### Calculated distance to the site's neighbours, density of states near the Fermi level and change in volume per atom for point defects in crystals that contain zinc

Calculated distance to the site's neighbours, density of states near the Fermi level and change in volume per atom for 6 point defects in crystals that contain zinc. Method r2SCAN, program VASP.

```
crystal	crystal structure	defect	mean distance to neighbours (Å)	DOS within 0.4 eV of the Fermi level (states/eV per atom)	change in volume (%)
ZnCu	CsCl type	6.25% Li	2.540	0.249	-0.198
Li2ZnPd4Sn	R-3m	In-doped, cell of 32 atoms	2.725	0.371	1.839
VZn3	Cu3Au type	In-doped, cell of 32 atoms	2.753	0.464	1.803
Y2Zn17	R-3m	2.94% Ni	2.775	0.284	-0.718
MgZn2	cubic Laves	Ti-doped, cell of 24 atoms	2.983	0.310	-1.129
HfZn2	cubic Laves	Mo-doped, cell of 24 atoms	2.986	0.808	-1.901
```

The largest distance to the site's neighbours belongs to Mo-doped HfZn2 (2.986 Å) and the smallest to ZnCu with 6.25% Li (2.540 Å). Crystals with a larger change in volume per atom mostly have a smaller distance to the site's neighbours. Counterexample: change in volume per atom of In-doped Li2ZnPd4Sn is larger than that of ZnCu with 6.25% Li (1.839 %, -0.198 %), yet the distance to the site's neighbours of In-doped Li2ZnPd4Sn is larger (2.725 Å, 2.540 Å).